The table lists Debye temperature, elastic constant C44, density and elastic constant C12 for 10 crystals that contain iridium. All values are calculated with MACE-MPA-0 in MACE.

| crystal | structure | elastic Debye temperature (K) | C44 (GPa) | density (g/cm³) | C12 (GPa) |
|---|---|---|---|---|---|
| IrRu | P4/mmm | 519.43 | 293.72 | 17.1 | 158 |
| CoIrRu2 | P3m1 | 483.71 | 135.96 | 14.0 | 206 |
| TaIr3 | Cu3Au type | 437.37 | 251.84 | 20.8 | 269 |
| Li8IrO6 | P6_3cm | 432.96 | 33.12 | 3.8 | 48 |
| TiCo2Ir | P4/mmm | 416.78 | 143.02 | 11.7 | 193 |
| Ni3IrSi8 | P4/mmm | 389.87 | 53.98 | 5.9 | 128 |
| AlRhIr | P3m1 | 381.46 | 81.36 | 12.6 | 146 |
| CaIrSO2 | P4/mmm | 371.13 | 27.95 | 6.5 | 122 |
| VIrRuGe | P4mm | 326.72 | 53.53 | 12.5 | 142 |
| YIr5 | P6/mmm | 290.26 | 83.70 | 16.5 | 194 |

Elastic constant C44 ranges from 27.95 GPa for CaIrSO2 to 293.72 GPa for IrRu. Mostly, a crystal with a higher elastic constant C12 also has a higher elastic constant C44. Against the trend, CoIrRu2 has a higher elastic constant C12 than IrRu, 206 GPa against 158 GPa, while its elastic constant C44 of 135.96 GPa is lower than the 293.72 GPa of IrRu.